Here we have 10 point defects in crystals that contain copper. Their change in volume per atom and maximum atomic spin moment were computed with r2SCAN, using VASP.

| crystal | crystal structure | defect | change in volume (%) | max. spin moment of an atom (μB) |
|---|---|---|---|---|
| ScCuSe2 | I-42d | 12.5% Cd | 0.3 | 0.122 |
| ScInCu2O4 | P-3m1 | N-doped, cell of 32 atoms | 0.3 | 0.192 |
| AlCuO2 | P6_3/mmc | P-doped, cell of 32 atoms | 5.0 | 0.282 |
| NbCu3S4 | P-43m | Pb-doped, cell of 32 atoms | 3.8 | 0.329 |
| Ga2CuAgSe4 | I-4 | Pd-doped, cell of 32 atoms | 0.9 | 0.519 |
| ScCuTeS | Pmm2 | Ti-doped, cell of 32 atoms | -0.9 | 0.803 |
| GaCuSe2 | I-42d | 25% Mo | 0.8 | 0.859 |
| Cu | fcc | V-doped, cell of 27 atoms | 1.5 | 2.155 |
| Cr4AlCuSe8 | F-43m | 12.5% I | 4.7 | 3.386 |
| MgCuSi | P-62m | 16.7% Mn | -2.5 | 3.476 |

The change in volume per atom runs from -2.5 % for MgCuSi with 16.7% Mn up to 5.0 % for P-doped AlCuO2. Sorting the table by change in volume per atom does not bring the maximum atomic spin moment into any clear order. Among the crystals that contain scandium, 3 in number, the mean change in volume per atom is -0.1 %. For the other crystals it is 2.0 %.